# Crystals that contain titanium compared by volume per atom and longitudinal speed of sound

This table holds calculated values of volume per atom and longitudinal speed of sound for 21 crystals that contain titanium. The calculations used PET-OMat-S and were run in UPET.

| crystal | structure | volume per atom (Å³) | longitudinal speed of sound (km/s) |
|---|---|---|---|
| TiNbC2 | P4/mmm | 10.857 | 8.899 |
| TiNb2MoN4 | P3m1 | 10.519 | 8.624 |
| Ti6CrSiC4 | P-6m2 | 12.088 | 8.499 |
| Ti2VMoSi8 | C222 | 13.636 | 8.357 |
| TiNbVN3 | P3m1 | 9.864 | 8.139 |
| ScTiO3 | cubic perovskite | 11.410 | 8.029 |
| Ca2TiNiO6 | P4/mmm | 11.130 | 7.746 |
| TiVSi4 | Amm2 | 13.734 | 7.717 |
| TiNb2N3 | P-3m1 | 10.557 | 7.498 |
| HfTiNb2N4 | P2/m | 10.868 | 6.958 |
| TiMnSi2 | P2_1 | 13.366 | 6.884 |
| Ti2TaNbSi8 | Pmm2 | 14.731 | 6.715 |
| TiCrWN3 | P3m1 | 9.521 | 6.476 |
| Ti2TaVSi4Ge4 | C222 | 14.931 | 6.388 |
| TiPdSi | half-Heusler | 16.887 | 6.252 |
| Ti4CoNiCu2 | P2_1/m | 13.891 | 5.732 |
| TiTa3Co8 | P3m1 | 12.523 | 5.283 |
| TiTaCuRu | P4mm | 15.025 | 5.101 |
| HfTi5Sn4 | P4/m | 20.035 | 4.886 |
| MgTiSe3 | R-3 | 22.591 | 4.404 |
| HfTiPb2N4 | Pmc2_1 | 17.300 | 3.799 |

Of all entries, MgTiSe3 has the largest volume per atom, 22.591 Å³, and TiCrWN3 the smallest, 9.521 Å³. In most pairs of crystals, the one with the higher longitudinal speed of sound has the smaller volume per atom. Ti2VMoSi8 and TiCrWN3 go against this tendency. Ti2VMoSi8 has the higher longitudinal speed of sound (8.357 km/s against 6.476 km/s), yet its volume per atom, 13.636 Å³, is larger than that of TiCrWN3, 9.521 Å³. Likewise, Ti6CrSiC4 has a higher longitudinal speed of sound than TiNb2N3 (8.499 km/s against 7.498 km/s), and still its volume per atom is larger: 12.088 Å³ for Ti6CrSiC4, 10.557 Å³ for TiNb2N3. Averaged over the 6 crystals that contain niobium, the volume per atom is 11.233 Å³. The remaining crystals average 14.538 Å³. A similar longitudinal speed of sound does not guarantee a similar volume per atom. TiCrWN3 and Ti2TaVSi4Ge4 have longitudinal speeds of sound of 6.476 km/s and 6.388 km/s but volumes per atom of 9.521 Å³ and 14.931 Å³.